A survey of maximum zone-centre phonon frequency without LO shift and minimum optical phonon frequency in crystals of space group R-3m

What follows is a table of 20 crystals of space group R-3m, each given with its maximum zone-centre phonon frequency without LO shift and minimum optical phonon frequency. None of these figures was measured: they come from calculations with PET-OMat-S, carried out in UPET.

```
crystal      max. phonon at Γ, no LO shift (cm⁻¹)  min. optical phonon at Γ (cm⁻¹)
Li3VNi3O8                                   651.7                             -202
Cu3Ru                                       246.4                               80
Li3Ni3RuO8                                  625.2                              123
MnFe2Ni12Pt                                 293.0                               87
Fe4Pd3                                      233.1                              -55
Ge5Se4S                                     222.1                             -112
GdYSb2                                      160.2                               96
TlSbS2                                      231.2                               32
Al4C3                                       823.8                              161
ScOF                                        519.6                              174
AlNi2PtIr4                                  407.9                               65
ScTlTe2                                     228.9                               43
Y2C                                         374.2                              130
NiAgRu2                                     258.0                               72
Zn4CdAu2Pd                                  161.0                               18
Ta4CrC5                                     647.6                               75
InBN2                                       622.6                             -538
LiTaN2                                      739.6                             -250
NaLuS2                                      278.1                              113
Sb                                          148.8                              116
```

The spread in minimum optical phonon frequency is bounded by InBN2, at -538 cm⁻¹, and ScOF, at 174 cm⁻¹. The maximum zone-centre phonon frequency without LO shift does not appear to follow the minimum optical phonon frequency in any recognisable way here. Where the table lists a negative phonon frequency, the value is in fact imaginary. The structure in this form is therefore not stable.